### Computed maximum atomic spin moment, density, formation energy and mean nearest-neighbour distance for a set of crystals that contain silicon

The table lists the maximum atomic spin moment, density, formation energy and mean nearest-neighbour distance of 12 crystals that contain silicon. We calculate all values with PBE in SIESTA.

| crystal | structure | max. spin moment of an atom (μB) | density (g/cm³) | formation energy (eV/atom) | mean nearest-neighbour distance (Å) |
|---|---|---|---|---|---|
| TiVSi | half-Heusler | 2.70 | 3.9 | 0.394 | 2.61 |
| MnCoIrSi | F-43m | 3.24 | 11.0 | -0.468 | 2.54 |
| MnCoRuSi | F-43m | 2.90 | 8.3 | -0.414 | 2.51 |
| MnCoNiSi | F-43m | 3.18 | 7.3 | -0.389 | 2.46 |
| Co2Pd4SiGe2 | Pm | 1.23 | 9.2 | -0.344 | 2.41 |
| Co7SiGe | P3m1 | 1.57 | 8.4 | -0.108 | 2.38 |
| CoRuSi2 | P2_1 | 0.74 | 7.3 | -0.564 | 2.35 |
| VCo4Si10 | I4/mmm | 0.77 | 4.6 | -0.350 | 2.34 |
| CoNi2RuSi4 | Pm | 0.29 | 6.4 | -0.514 | 2.33 |
| Mn6AlSi | Pm-3 | 0.60 | 7.0 | -0.148 | 2.28 |
| VSi5C6 | P3m1 | 0.75 | 3.4 | -0.130 | 1.91 |
| ZnCu2SiO4 | P-3m1 | 0.00 | 5.3 | -0.982 | 1.88 |

MnCoIrSi has the largest maximum atomic spin moment in the table (3.24 μB), and ZnCu2SiO4 has the smallest maximum atomic spin moment (0.00 μB). A larger maximum atomic spin moment mostly goes with a larger mean nearest-neighbour distance in this set. Compared with TiVSi, MnCoNiSi has a larger maximum atomic spin moment (3.18 μB against 2.70 μB), yet a smaller mean nearest-neighbour distance (2.46 Å against 2.61 Å), contrary to the trend. VSi5C6 and CoNi2RuSi4 form another exception. VSi5C6 has the larger maximum atomic spin moment (0.75 μB versus 0.29 μB), yet its mean nearest-neighbour distance is smaller (1.91 Å versus 2.33 Å). Averaged over the 4 crystals that contain manganese, the maximum atomic spin moment is 2.48 μB. The other crystals give a mean of 1.01 μB.